The table below covers 17 point defects in crystals that contain indium and gives the outward shift of the neighbours, maximum shift of a host atom and maximum atomic spin moment of each. r2SCAN calculations in the unnamed plane-wave code supply every value.

| crystal | crystal structure | defect | mean outward shift of neighbours (Å) | max. shift of a host atom (Å) | max. spin moment of an atom (μB) |
|---|---|---|---|---|---|
| GaInS2 | – | In vacancy, sheet, cell of 35 atoms | −0.401 | 1.772 | 0.225 |
| Ga2InP3 | P6_3mc | In vacancy, cell of 35 atoms | −0.253 | 0.370 | 0.380 |
| MnInCu4 | P6_3mc | Cu-on-Mn antisite, cell of 36 atoms | −0.014 | 0.075 | 4.272 |
| Zn2In2CdO6 | R3m | Zn-on-In antisite (5-fold site), cell of 44 atoms | 0.001 | 0.264 | 0.707 |
| Ti2InPt2Sb | I-42d | Ti-on-Pt antisite, cell of 24 atoms | 0.030 | 0.087 | 1.305 |
| InAlN2 | R3m | In vacancy, cell of 27 atoms | 0.035 | 0.196 | 0.593 |
| Al2GaInN4 | P-42m | In vacancy, cell of 31 atoms | 0.038 | 0.048 | 0.511 |
| Al5In3N8 | Pm | N vacancy (site 3 of 8), cell of 31 atoms | 0.075 | 0.177 | 0.043 |
| Al3InO6 | R3 | In vacancy, cell of 39 atoms | 0.080 | 0.276 | 0.603 |
| Na3InP2O8 | C2/m | Na vacancy (6-fold site), cell of 41 atoms | 0.091 | 0.234 | 0.082 |
| GaInCu2O4 | Pmma | In vacancy, cell of 31 atoms | 0.104 | 0.150 | 0.270 |
| AlGaIn2N4 | P3m1 | In vacancy (site 1 of 2), cell of 31 atoms | 0.117 | 0.203 | 0.650 |
| ScAl2InO6 | R3 | In vacancy, cell of 39 atoms | 0.124 | 0.207 | 0.625 |
| Ba2YInTe5 | Cmc2_1 | Te-on-In antisite, cell of 36 atoms | 0.134 | 0.216 | 0.290 |
| TaInO4 | P2/c | In vacancy, cell of 23 atoms | 0.147 | 0.341 | 0.643 |
| GaIn3N4 | P-43m | In vacancy, cell of 31 atoms | 0.183 | 0.189 | 0.520 |
| ScInN2 | Cm | Sc vacancy (site 2 of 3), cell of 35 atoms | 0.239 | 0.300 | 0.617 |

The N vacancy in Al5In3N8 shows the smallest maximum atomic spin moment (0.043 μB), while the Cu-on-Mn antisite in MnInCu4 shows the largest (4.272 μB). The maximum shift of a host atom varies without any clear dependence on the maximum atomic spin moment.